For 9 crystals that contain bismuth we calculated the densities of states near the Fermi level with LAK in VASP, and the results are in the table below. The crystal structures had been relaxed with PBE before these calculations. The mean atomic mass is not a calculated result. It follows directly from the formula.

| crystal | structure | mean atomic mass (u) | DOS within 0.2 eV of the Fermi level (states/eV per atom) |
|---|---|---|---|
| Ba2TaBiO6 | P4/mmm | 76 | 0.1 |
| CsLaBi | I4/mmm | 160 | 0.5 |
| Ca2TaBiO6 | P4/mmm | 57 | 0.1 |
| BaLaBi | I4/mmm | 162 | 1.2 |
| Sr2TaBiO6 | P4/mmm | 66 | 0.1 |
| Hg3BiAs | Cmme | 177 | 0.3 |
| Sr2TiBiSe6 | P4/mmm | 91 | 0.4 |
| Bi4As | I4/mmm | 182 | 0.6 |
| GaTlBi2 | P4/mmm | 173 | 0.5 |

On the whole, the density of states near the Fermi level and the mean atomic mass go up together: a higher density of states near the Fermi level tends to come with a higher mean atomic mass. CsLaBi and Hg3BiAs do not follow this. The density of states near the Fermi level of CsLaBi is higher (0.5 states/eV per atom versus 0.3 states/eV per atom), but its mean atomic mass of 160 u is lower than the 177 u of Hg3BiAs. Averaged over the 3 crystals that contain oxygen, the density of states near the Fermi level is 0.1 states/eV per atom. For the rest it is 0.6 states/eV per atom.